Each of the 14 crystals that contain oxygen below was calculated with r2SCAN in VASP, and the table gives the resulting minimum direct gap, effective electron mass and volume per atom.

```
crystal             minimum direct gap (eV)  electron mass (mₑ)  volume per atom (Å³)
SrLaInO4 (I4mm)                         4.1               0.727                  15.3
SrCaHfTiO6 (F-43m)                      3.0               0.660                  12.7
SrCaSn2O6 (Imm2)                        2.9               0.358                  13.0
BaAu2O2 (I4_1/amd)                      2.0               0.345                  19.1
Cu7AgO4 (C2/m)                          0.7               2.137                  13.5
LaYSc2O6 (Cm)                           3.9               1.371                  13.3
AlHO2 (Pa-3)                            6.5               0.379                   6.7
GeSnO4 (P312)                           3.2               0.459                  20.6
TiNiO3 (R3c)                            2.3               2.869                  10.0
NaLiSO (P3m1)                           0.4               0.601                  16.4
Na2H3CO4F (P2_1/m)                      6.0               0.582                   9.6
MgSiSnO5 (Amm2)                         3.2               0.382                  11.1
Sr2In2O5 (Ima2)                         1.5               0.319                  15.7
La3AlO6 (Cm)                            3.7               0.745                  14.5
```

Knowing the volume per atom of a crystal in this set says little about its effective electron mass.